We calculated the change in volume per atom and distance to the site's neighbours of 10 point defects in crystals that contain aluminium. The method was vdW-DF3-opt2. The program was Quantum ESPRESSO 7.5. The results are collected in the table below.

\begin{tabular}{lrrrr}
\hline
crystal & crystal structure & defect & change in volume (\%) & mean distance to neighbours (Å) \\
\hline
AlAgSiO4 & I-4 & Ge-doped, cell of 35 atoms & 1.7 & 1.79 \\
AlCuO2 & P6\_3/mmc & H-doped, cell of 32 atoms & 0.4 & 1.95 \\
AlAgO2 & P6\_3/mmc & Au-doped, cell of 32 atoms & 0.1 & 2.08 \\
Ti4AlN3 & P6\_3/mmc & 16.7\% C & 0.8 & 2.13 \\
YAlO3 & Pnma & 8.33\% P & 8.8 & 2.29 \\
AlInP2 & I-42d & Zn-doped, cell of 32 atoms & -1.5 & 2.39 \\
Al2Pt & antifluorite & Ir-doped, cell of 24 atoms & -0.3 & 2.53 \\
AlCuSe2 & I-42d & 25\% Ag & 3.3 & 2.59 \\
Al5Mo & P6\_322 & 12.5\% Mn & -0.8 & 2.75 \\
Nb4Al3 & P6/mmm & Hf-doped, cell of 28 atoms & 0.7 & 3.07 \\
\hline
\end{tabular}

Next, compare the change in volume per atom with the distance to the site's neighbours. In this table, the two show no clear relation. The change in volume per atom is largest for YAlO3 with 8.33% P. Its value is 8.8 %. The change in volume per atom is smallest for Zn-doped AlInP2. Its value is -1.5 %.